Films with (11-20) faces that contain oxygen and their mean nearest-neighbour distance and ionisation energy

This section treats 10 films with (11-20) faces that contain oxygen. The table gives their mean nearest-neighbour distance and ionisation energy, each computed with PBE in Quantum ESPRESSO 7.5.

```json
[
  {"crystal": "ZnBeO2(11-20)", "crystal structure": "P3m1", "film": "4.5 Å", "mean nearest-neighbour distance (Å)": 1.67, "ionisation energy (eV)": 6.2},
  {"crystal": "KCaCO3F(11-20)", "crystal structure": "P-6m2", "film": "10.3 Å", "mean nearest-neighbour distance (Å)": 1.78, "ionisation energy (eV)": 5.7},
  {"crystal": "ZnGeO3(11-20)", "crystal structure": "R3c", "film": "7.6 Å", "mean nearest-neighbour distance (Å)": 1.84, "ionisation energy (eV)": 7.2},
  {"crystal": "ScAlO3(11-20)", "crystal structure": "R3c", "film": "5.1 Å", "mean nearest-neighbour distance (Å)": 1.88, "ionisation energy (eV)": 6.4},
  {"crystal": "AlBiO3(11-20)", "crystal structure": "R3c", "film": "8.1 Å", "mean nearest-neighbour distance (Å)": 1.93, "ionisation energy (eV)": 5.3},
  {"crystal": "ZnSnO3(11-20)", "crystal structure": "R3c", "film": "5.4 Å", "mean nearest-neighbour distance (Å)": 1.98, "ionisation energy (eV)": 6.8},
  {"crystal": "YScO3(11-20)", "crystal structure": "P3m1", "film": "3.5 Å", "mean nearest-neighbour distance (Å)": 2.02, "ionisation energy (eV)": 5.0},
  {"crystal": "MgZnCdO3(11-20)", "crystal structure": "P3m1", "film": "9.4 Å", "mean nearest-neighbour distance (Å)": 2.04, "ionisation energy (eV)": 5.1},
  {"crystal": "SnPbO2(11-20)", "crystal structure": "R3m", "film": "3.8 Å", "mean nearest-neighbour distance (Å)": 2.16, "ionisation energy (eV)": 4.6},
  {"crystal": "LaYO3(11-20)", "crystal structure": "P3m1", "film": "5.7 Å", "mean nearest-neighbour distance (Å)": 2.20, "ionisation energy (eV)": 3.8}
]
```

As a rule, though not without exception, the crystals with the larger mean nearest-neighbour distance show the lower ionisation energy. One exception concerns ZnSnO3(11-20) and KCaCO3F(11-20): ZnSnO3(11-20) has the larger mean nearest-neighbour distance, 1.98 Å compared with 1.78 Å, but its ionisation energy, 6.8 eV, is higher than the 5.7 eV of KCaCO3F(11-20).